Below are 13 crystals of four elements with their elastic constant C13, formation energy, elastic constant C44 and elastic constant C11, each calculated with PET-MAD-S 1.6 using UPET 0.3.1.

| crystal | structure | C13 (GPa) | formation energy (eV/atom) | C44 (GPa) | C11 (GPa) |
|---|---|---|---|---|---|
| HgSnTeS | P4/mmm | 34.57 | -0.1393 | 18.1 | 62.55 |
| Al4Ga4Sb7As | R3m | 27.16 | -0.2746 | 25.3 | 96.08 |
| SrCaCd4Sb4 | P-3m1 | 23.46 | -0.6205 | 16.7 | 78.19 |
| HfTi2CN2 | I4mm | 96.33 | -1.7101 | 137.5 | 465.51 |
| CuPtIrRu | P3m1 | 129.91 | 0.0417 | 70.2 | 451.61 |
| Nb2Mo2Si7Ge | P4mm | 68.08 | -0.4164 | 189.7 | 320.11 |
| Li6WSnS8 | P-42m | 1.20 | -1.0200 | 1.3 | 26.95 |
| Al2Ga2InAs5 | R3m | 31.38 | -0.4826 | 32.2 | 117.65 |
| Nb4Al2CN | P-3m1 | 120.72 | -0.7025 | 138.3 | 313.94 |
| Zn3Be2Se4S | I-4m2 | 52.16 | -0.9133 | 51.6 | 126.99 |
| Ga4InAs4N | R3m | 35.19 | -0.3352 | 35.4 | 136.36 |
| In2AgBiSe2 | I-4m2 | 36.21 | -0.3246 | 14.4 | 68.16 |
| TiTlCuN2 | P-4m2 | 36.71 | -0.4054 | 11.8 | 163.04 |

CuPtIrRu shows the highest formation energy in the table, at 0.0417 eV/atom, while HfTi2CN2 shows the lowest formation energy, at -1.7101 eV/atom. In these crystals, the elastic constant C44 does not follow the formation energy in any clear way.